Lattice parameter a and density in a set of crystals with the Heusler structure that contain tin

The following table holds calculated values. It gives the lattice parameter a and density for 8 crystals with the Heusler structure that contain tin. The calculations used MS2 in GPAW 26.7.0. The column for mean atomic mass needs no calculation. It is taken from the chemical formula.

```
crystal  mean atomic mass (u)   a (Å)  density (g/cm³)
ScNi2Sn                 70.26  6.1843            7.893
TiNi2Sn                 70.99  6.0416            8.553
ScPd2Sn                 94.13  6.5140            9.048
LuNi2Sn                102.77  6.2914           10.964
HfNi2Sn                103.65  6.1909           11.605
MnAu2Sn                141.90  6.6077           13.067
HfAu2Sn                172.78  6.7546           14.896
HfPt2Sn                171.84  6.5589           16.181
```

No crystal in the table has a lattice parameter a above that of HfAu2Sn, which is 6.7546 Å. None has a lattice parameter a below that of TiNi2Sn, which is 6.0416 Å. As a rule, a higher mean atomic mass goes with a larger lattice parameter a in this table. HfNi2Sn and ScPd2Sn go against this tendency. The mean atomic mass of HfNi2Sn is higher, at 103.65 u against 94.13 u. Yet its lattice parameter a is smaller, at 6.1909 Å against 6.5140 Å. The 4 crystals that contain nickel have a mean lattice parameter a of 6.1771 Å. The remaining crystals have a mean of 6.6088 Å.